For 13 crystals that contain antimony, the Poisson's ratio, effective hole mass, longitudinal speed of sound and shear modulus were calculated with PBEsol using the unnamed plane-wave code. The results are collected in the following table.

| crystal | structure | Poisson's ratio | hole mass (mₑ) | longitudinal speed of sound (km/s) | shear modulus (GPa) |
|---|---|---|---|---|---|
| BSbO4 | I4_1/amd | 0.2629 | 1.642 | 8.03 | 123.9 |
| ZrTiCo2Sb2 | P-4m2 | 0.2702 | 1.155 | 5.74 | 82.8 |
| Na2Mg2SbP | Cm | 0.2448 | 0.372 | 4.08 | 13.8 |
| Al4SbAs3 | Cm | 0.2763 | 0.254 | 5.39 | 34.9 |
| Zn3Al3Sb2AsSe3 | Cm | 0.2836 | 0.198 | 4.60 | 29.8 |
| Zn2Ge2SbP3 | C2 | 0.2512 | 0.154 | 5.27 | 43.6 |
| Al2Ga2Sb3As | Cm | 0.2602 | 0.100 | 4.54 | 32.3 |
| Al2B4Sb2AsP3 | Cm | 0.2160 | 0.281 | 6.98 | 73.2 |
| GeSb2O6 | R3 | 0.2911 | 2.713 | 4.52 | 33.9 |
| ZnSiSbAs | I2_12_12_1 | 0.2609 | 0.092 | 4.76 | 36.6 |
| Al3InSbAs3 | Cm | 0.2755 | 0.155 | 4.90 | 32.8 |
| Al4GaSb5 | R3m | 0.2670 | 0.131 | 4.54 | 29.4 |
| Zr3TiCo4Sb4 | P-43m | 0.2651 | 1.317 | 5.69 | 84.1 |

The shear modulus and the longitudinal speed of sound show a broad tendency to go together. Crystals with a higher shear modulus mostly also have a higher longitudinal speed of sound. A counterexample is provided by GeSb2O6 and Zn3Al3Sb2AsSe3. The former has the higher shear modulus, 33.9 GPa as opposed to 29.8 GPa, but the lower longitudinal speed of sound, 4.52 km/s as opposed to 4.60 km/s. The highest shear modulus in the table belongs to BSbO4 (123.9 GPa), whereas the lowest shear modulus is found for Na2Mg2SbP (13.8 GPa).